# Calculated outward shift of the neighbours, maximum shift of a host atom and defect formation energy of point defects in crystals that contain nitrogen

The outward shift of the neighbours, maximum shift of a host atom and defect formation energy were calculated for 19 point defects in crystals that contain nitrogen. The method is SevenNet-l3i5. The program is SevenNet.

| crystal | crystal structure | defect | mean outward shift of neighbours (Å) | max. shift of a host atom (Å) | defect formation energy (eV) |
|---|---|---|---|---|---|
| Si3N4 | P31c | Si-on-N antisite (site 2 of 4), cell of 28 atoms | 0.36 | 0.4 | 11.73 |
| Si3GeSn2N8 | Pm | Si vacancy (site 2 of 3), cell of 27 atoms | 0.14 | 0.2 | 10.65 |
| Ga2InN3 | P3m1 | Ga-on-N antisite (site 1 of 6), cell of 36 atoms | 0.34 | 0.4 | 4.78 |
| Sc4In3N7 | C2/m | In-on-Sc antisite (site 1 of 2), cell of 28 atoms | 0.03 | 0.1 | 4.50 |
| HfTiN | Cmmm | N vacancy (next to 2 Hf and 4 Ti), cell of 23 atoms | 0.06 | 0.1 | 4.32 |
| Sc3Al3GaIn4BN12 | P3 | N vacancy (site 1 of 8), cell of 23 atoms | 0.46 | 0.5 | 3.22 |
| Sc2InN3 | P2_1/m | N vacancy (next to 1 In and 5 Sc), cell of 23 atoms | 0.03 | 0.5 | 3.17 |
| AlGa3PN3 | P3m1 | N vacancy (site 3 of 3), cell of 31 atoms | -0.16 | 0.4 | 2.85 |
| Al6C3N2 | R-3m | C vacancy (4-fold site), cell of 32 atoms | -0.03 | 0.2 | 1.81 |
| TaMoCN | P3m1 | N vacancy, cell of 35 atoms | 0.04 | 0.2 | 1.53 |
| Al2PN | P3m1 | P vacancy, −2% biaxial strain in the (0001) plane, cell of 35 atoms | -0.19 | 0.3 | 1.20 |
| CrWMo2N4 | P-3m1 | Mo-on-Cr antisite, cell of 32 atoms | 0.05 | 0.0 | 0.66 |
| YSc2N3 | P2/m | Y-on-Sc antisite (site 1 of 3), cell of 24 atoms | 0.06 | 0.1 | 0.44 |
| ZrHfN2 | P-6m2 | Zr-on-Hf antisite, −1.2% biaxial strain in the (0001) plane, cell of 36 atoms | 0.03 | 0.0 | 0.31 |
| ZrHfTiN3 | P3m1 | Ti-on-Hf antisite, cell of 24 atoms | -0.02 | 0.0 | 0.22 |
| In2AsN | R3m | As vacancy, cell of 51 atoms | -0.32 | 0.5 | 0.12 |
| Zr2Hf2TiN5 | R3m | Hf-on-Ti antisite, cell of 40 atoms | 0.03 | 0.0 | -0.28 |
| SiGeSnN4 | P2_1/m | Ge-on-Sn antisite, cell of 28 atoms | -0.14 | 0.2 | -0.80 |
| AlGa3In4N8 | P-4 | Al-on-In antisite (site 1 of 3), cell of 32 atoms | -0.22 | 0.2 | -2.69 |

The largest value of the outward shift of the neighbours is 0.46 Å, for the N vacancy in Sc3Al3GaIn4BN12. The smallest is -0.32 Å, for the As vacancy in In2AsN. Crystals with a larger outward shift of the neighbours mostly have a higher defect formation energy. The Hf-on-Ti antisite in Zr2Hf2TiN5 is an exception. Its outward shift of the neighbours is larger than that of the P vacancy in Al2PN (0.03 Å against -0.19 Å). But its defect formation energy is lower: -0.28 eV against 1.20 eV. The trend likewise fails for the Zr-on-Hf antisite in ZrHfN2 and the N vacancy in AlGa3PN3. With 0.03 Å, the Zr-on-Hf antisite in ZrHfN2 has a larger outward shift of the neighbours than the N vacancy in AlGa3PN3 at -0.16 Å. But the Zr-on-Hf antisite in ZrHfN2 has a lower defect formation energy: 0.31 eV against 2.85 eV.

All defects are neutral. Atoms are exchanged with the pure elements.